The work function and density of states near the Fermi level in this table came from PBEsol calculations run in SIESTA, one for each of the 7 films that contain silicon. The structures we used had already been relaxed with PBE, a different method from the one used here.

| crystal | crystal structure | film | work function (eV) | DOS within 0.2 eV of the Fermi level (states/eV per atom) |
|---|---|---|---|---|
| Ni2SiGe(110) | Pmm2 | 9.1 Å | 4.6 | 0.3 |
| RhSi(010) | P2_1/c | 6.9 Å | 4.6 | 0.3 |
| Co2NiSi6(101) | I4/mmm | 11.1 Å | 4.8 | 0.4 |
| WMoSi4(100) | C2/m | 8.1 Å | 4.5 | 0.5 |
| MoSiGe(110) | I4mm | 4.6 Å | 4.2 | 0.7 |
| TiSi2(001) | Cmcm | 3.6 Å | 4.2 | 0.7 |
| Ta2Si(101) | I4/mcm | 5.9 Å | 3.8 | 0.9 |

There was a rough trend the other way round: a larger work function tended to come with a lower density of states near the Fermi level. Take Co2NiSi6(101) and Ni2SiGe(110). Co2NiSi6(101) had a larger work function (4.8 eV vs. 4.6 eV) but a higher density of states near the Fermi level (0.4 states/eV per atom vs. 0.3 states/eV per atom), which went against the trend.